## Crystals that contain indium: Poisson's ratio, shear modulus and elastic constant C44

The table lists the calculated Poisson's ratio, shear modulus and elastic constant C44 of 14 crystals that contain indium, obtained with r2SCAN in VASP 6.6.1.

| crystal | Poisson's ratio | shear modulus (GPa) | C44 (GPa) |
|---|---|---|---|
| In3CuP2Te2 (P-4m2) | 0.2950 | 27.38 | 36.1 |
| In4SbP3 (P-43m) | 0.2849 | 30.47 | 39.9 |
| GaInAg2S4 (I-42m) | 0.3703 | 18.31 | 22.6 |
| Al2InAs3 (P3m1) | 0.2654 | 38.56 | 33.7 |
| AlIn2Sb3 (I-4m2) | 0.2809 | 25.30 | 32.1 |
| In4AsP3 (P-43m) | 0.2831 | 33.19 | 44.4 |
| Al2GaInN4 (P-4m2) | 0.2750 | 99.44 | 136.7 |
| Ga2In5As7 (R3m) | 0.2817 | 30.62 | 26.7 |
| Al2InSbAs2 (P3m1) | 0.2668 | 33.45 | 29.0 |
| InNiSn (half-Heusler) | 0.2984 | 44.86 | 42.1 |
| In2CdTe4 (I-4) | 0.2662 | 14.05 | 20.0 |
| In2HgTe4 (I-42m) | 0.2748 | 14.15 | 17.7 |
| In6SbAs5 (P3m1) | 0.2912 | 26.44 | 23.8 |
| AlIn3Sb3N (P3m1) | 0.3678 | 15.30 | 19.5 |

Of the crystals listed, GaInAg2S4 has the highest Poisson's ratio (0.3703) and Al2InAs3 the lowest Poisson's ratio (0.2654). Across the table, Poisson's ratio does not follow shear modulus in any evident way. Some of these crystals exist only on paper, and calculations of this kind cannot show whether all of them can be made.